Computed lattice parameter a and formation energy for crystals of space group I-42m that contain sulfur

I computed the lattice parameter a and formation energy for 10 crystals of space group I-42m that contain sulfur with PET-OMAD-S, using UPET, and collect the results in the following table.

```
crystal     a (Å)  formation energy (eV/atom)
Na2SrGeS4   7.161                      −1.167
SrLi2GeS4   6.514                      −1.287
ZrHf3S8     6.145                      −1.378
Li4TiS4     5.826                      −1.332
Li4CuAg3S4  5.805                      −0.686
MgAg2SnS4   5.659                      −0.541
Li4Cu3AgS4  5.636                      −0.717
Zn4TeSeS2   5.609                      −0.647
Li3PS4      5.491                      −0.951
Pt4Te3S     5.353                      −0.150
```

I find the largest lattice parameter a for Na2SrGeS4 (7.161 Å) and the smallest for Pt4Te3S (5.353 Å). In most cases, the crystal with the larger lattice parameter a has the lower formation energy. The tendency does not hold for MgAg2SnS4 and Li3PS4: although the lattice parameter a of MgAg2SnS4 (5.659 Å) is larger than that of Li3PS4 (5.491 Å), the formation energy of MgAg2SnS4 (−0.541 eV/atom) is higher than that of Li3PS4 (−0.951 eV/atom). Likewise, Na2SrGeS4 has a larger lattice parameter a than ZrHf3S8 (7.161 Å against 6.145 Å), but I find its formation energy to be higher: −1.167 eV/atom against −1.378 eV/atom. Nearly the same lattice parameter a does not mean the same formation energy here: Li4TiS4 has 5.826 Å and −1.332 eV/atom, Li4CuAg3S4 has 5.805 Å and −0.686 eV/atom. Some of these crystals exist only on paper, and calculations like mine do not show which of them can be made.